# Computed volume per atom, Young's modulus and maximum zone-centre phonon frequency without LO shift for crystals that contain tantalum

For 16 crystals that contain tantalum, the volume per atom, Young's modulus and maximum zone-centre phonon frequency without LO shift were calculated with PET-OMat-S, using UPET, and are collected in the table. Values of mean atomic mass are taken from the formula and were not calculated.

```
crystal            volume per atom (Å³)  Young's modulus (GPa)  max. phonon at Γ, no LO shift (cm⁻¹)  mean atomic mass (u)
TaCr5N6 (Cm)                       8.63                 429.45                                 768.9                 43.75
TaNbAl4Ni2 (Cm)                   14.78                 131.69                                 368.9                 62.40
TaCrN2 (Pmm2)                      9.58                 452.83                                 650.6                 65.24
TaMo2CN2 (Cm)                     10.53                 539.44                                 672.8                 68.81
TaNbN2 (Pm)                       11.69                 424.16                                 662.4                 75.47
TaNb2WP4 (Amm2)                   15.68                 316.34                                 410.8                 84.31
Ta3Al5 (P4/mmm)                   16.47                 171.07                                 322.9                 84.72
TaAl2Ru3 (P4/mmm)                 14.45                 286.05                                 371.6                 89.69
TiTaCu (P4/nmm)                   15.73                 124.38                                 244.7                 97.45
TaNb3Sb2As2 (Cm)                  19.65                 188.54                                 269.6                106.63
Ta3Se4 (C2/m)                     19.99                 133.63                                 248.5                122.68
TaCo4Ir2W (Amm2)                  12.99                 365.17                                 266.1                123.12
TaNbWMo3 (Cmm2)                   16.59                 224.58                                 236.2                124.26
TaAs (I4_1md)                     17.64                 240.66                                 254.0                127.94
Ta2WMo3 (P4/mmm)                  16.54                 233.67                                 243.8                138.93
TaNbPt6 (P4/mmm)                  15.98                 200.52                                 186.0                180.54
```

Crystals with a higher Young's modulus mostly have a smaller volume per atom. Not all crystals follow this pattern. For TaAs, the Young's modulus is 240.66 GPa and thus higher than the 131.69 GPa of TaNbAl4Ni2, while the volume per atom of TaAs (17.64 Å³) is larger than that of TaNbAl4Ni2 (14.78 Å³). A similar Young's modulus, 131.69 GPa for TaNbAl4Ni2 and 133.63 GPa for Ta3Se4, is accompanied by a clearly different volume per atom: 14.78 Å³ and 19.99 Å³ respectively. Among the listed crystals, 4 contain nitrogen. Their mean Young's modulus is 461.47 GPa, compared with 218.03 GPa for the rest.